Below you'll find the mean nearest-neighbour distance and density of states near the Fermi level of 13 crystals of two elements. Everything was calculated in Quantum ESPRESSO 7.5 at the PBEsol level. The mean atomic mass follows directly from the chemical formula, so no calculation was needed for it.

| crystal | structure | mean nearest-neighbour distance (Å) | mean atomic mass (u) | DOS within 0.2 eV of the Fermi level (states/eV per atom) |
|---|---|---|---|---|
| FeCo5 | P2/m | 2.45 | 58 | 1.0 |
| Cr3Ge | Cmmm | 2.41 | 57 | 0.9 |
| RhRu9 | P-6m2 | 2.62 | 101 | 0.8 |
| VSi2 | P6_422 | 2.47 | 36 | 0.6 |
| HgO | CsCl type | 2.57 | 108 | 0.5 |
| Al2Pb | CdI2 type | 2.93 | 87 | 0.5 |
| Al2Si | CdI2 type | 2.73 | 27 | 0.4 |
| Ge5Pb3 | R3m | 2.62 | 123 | 0.4 |
| Ag3Sb | Pmm2 | 2.90 | 111 | 0.3 |
| PdGe | Pnma | 2.49 | 90 | 0.2 |
| Hg2O | Pn-3m | 2.22 | 139 | 0.2 |
| ZnPt | P4/mmm | 2.65 | 130 | 0.2 |
| Ge3Sn | P3m1 | 2.52 | 84 | 0.1 |

Sorting by mean nearest-neighbour distance doesn't put density of states near the Fermi level in any recognisable order here. The range of mean nearest-neighbour distance runs from 2.22 Å for Hg2O up to 2.93 Å for Al2Pb. VSi2 and PdGe have nearly the same mean nearest-neighbour distance, 2.47 Å and 2.49 Å, but their density of states near the Fermi level differs clearly: 0.6 states/eV per atom against 0.2 states/eV per atom.